Crystals of space group P6_3mc: elastic constant C13, longitudinal speed of sound and elastic constant C11

GPAW was used to calculate the elastic constant C13, longitudinal speed of sound and elastic constant C11 of 19 crystals of space group P6_3mc with PBEsol, and the results were entered in the table.

\begin{tabular}{lrrr}
\hline
crystal & C13 (GPa) & longitudinal speed of sound (km/s) & C11 (GPa) \\
\hline
NaCdP & 6.05 & 3.866 & 99.79 \\
KSnBi & 13.00 & 2.641 & 42.67 \\
KSnAs & 15.77 & 3.519 & 58.89 \\
NaSnP & 15.88 & 3.981 & 82.93 \\
CsSnAs & 16.13 & 3.047 & 47.56 \\
NaSnSb & 17.42 & 2.939 & 49.10 \\
Li6ZnS4 & 21.22 & 5.162 & 60.42 \\
CaAlBiO & 25.52 & 4.059 & 100.63 \\
CaAlSbO & 29.83 & 5.021 & 112.50 \\
MgZnSe2 & 35.87 & 4.383 & 83.84 \\
ZnSe & 39.06 & 4.406 & 107.15 \\
ZnHgSe2 & 40.34 & 3.441 & 78.81 \\
CaAlAsO & 41.23 & 6.001 & 140.40 \\
ZnBeS2 & 46.39 & 6.497 & 142.67 \\
ZnS & 47.27 & 5.454 & 128.83 \\
CaAlPO & 49.49 & 7.242 & 154.22 \\
SiC & 60.91 & 12.105 & 493.12 \\
MoSiC2 & 125.08 & 8.200 & 377.65 \\
TiSiC2 & 129.72 & 8.966 & 343.19 \\
\hline
\end{tabular}

TiSiC2 showed the highest elastic constant C13 in the table (129.72 GPa), while the lowest elastic constant C13, 6.05 GPa, was found for NaCdP. The table showed a tendency for crystals of higher elastic constant C11 to have a higher elastic constant C13.

An exception was NaCdP: its elastic constant C11 of 99.79 GPa was higher than the 49.10 GPa of NaSnSb, yet its elastic constant C13, 6.05 GPa, was lower than that of NaSnSb, 17.42 GPa. The tendency did not hold for CaAlBiO and ZnHgSe2 either. Of the two, CaAlBiO had the higher elastic constant C11 (100.63 GPa, against 78.81 GPa for ZnHgSe2), and yet the elastic constant C13 of CaAlBiO, 25.52 GPa, was lower than the 40.34 GPa of ZnHgSe2. Divided into the 3 crystals that contain silicon and the remaining ones, the table gave mean values of elastic constant C13 of 105.24 GPa and 28.78 GPa. The elastic constant C13 decreased at every step along CaAlPO 49.49 GPa, CaAlAsO 41.23 GPa, CaAlSbO 29.83 GPa, CaAlBiO 25.52 GPa, in which only one element changed, moving down its group.